## Exercise: volume per atom and formation energy of crystals that contain carbon

The volume per atom and formation energy of 8 crystals that contain carbon are given below. These values come from calculations with PET-OMAD-S in UPET. The mean atomic masses require no calculation. They are taken from the formulas.

```
crystal   structure  mean atomic mass (u)  volume per atom (Å³)  formation energy (eV/atom)
MgAl2C2       P-3m1                 20.46                11.345                      -0.082
TaMoCN         P3m1                 75.73                10.514                      -0.546
CdAgC12      P6/mmm                 26.03                14.389                       0.221
Ta2V2CN3      P-6m2                 64.73                 9.732                      -1.000
GeSn2C5        Pmm2                 46.26                14.618                       0.721
OsC2           Pmmn                 71.42                11.208                       0.949
Nb5CN4         R-3m                 53.26                10.634                      -1.089
HfTaWC3        Imm2                 96.55                11.046                      -0.541
```

Look at the column for the formation energy. Its largest entry, 0.949 eV/atom, is that of OsC2. Its smallest entry, -1.089 eV/atom, is that of Nb5CN4. Compare any two crystals in the table. In most cases, the one with the higher formation energy also has the larger volume per atom. An example against the trend is OsC2 compared with CdAgC12. With 0.949 eV/atom against 0.221 eV/atom, OsC2 has the higher formation energy. Its volume per atom, however, is smaller: 11.208 Å³ against 14.389 Å³.